## Crystals of three elements: minimum direct gaps

This table gives the minimum direct gaps of 8 crystals of three elements. The values come from PBE+D3 calculations run in GPAW. Before these calculations, all structures were relaxed with r2SCAN. The mean atomic mass follows directly from the formula of each crystal.

```
crystal  structure  mean atomic mass (u)  minimum direct gap (eV)
BPO4           I-4                    18                      7.8
MgSnAs2      I-42d                    73                      0.5
KBaI3       P4/mbm                   111                      3.3
KCaI3       P4/mbm                    92                      3.7
Al4SbP3       Amm2                    40                      0.5
CaGeO3        R-3c                    32                      3.0
LiZnSb      P6_3mc                    65                      0.5
NaCuO2        Cmcm                    30                      0.8
```

Among the crystals, 3 contain oxygen. Their mean minimum direct gap is 3.9 eV, against 1.7 eV for the rest. No clear link between the mean atomic mass and the minimum direct gap appears in these data.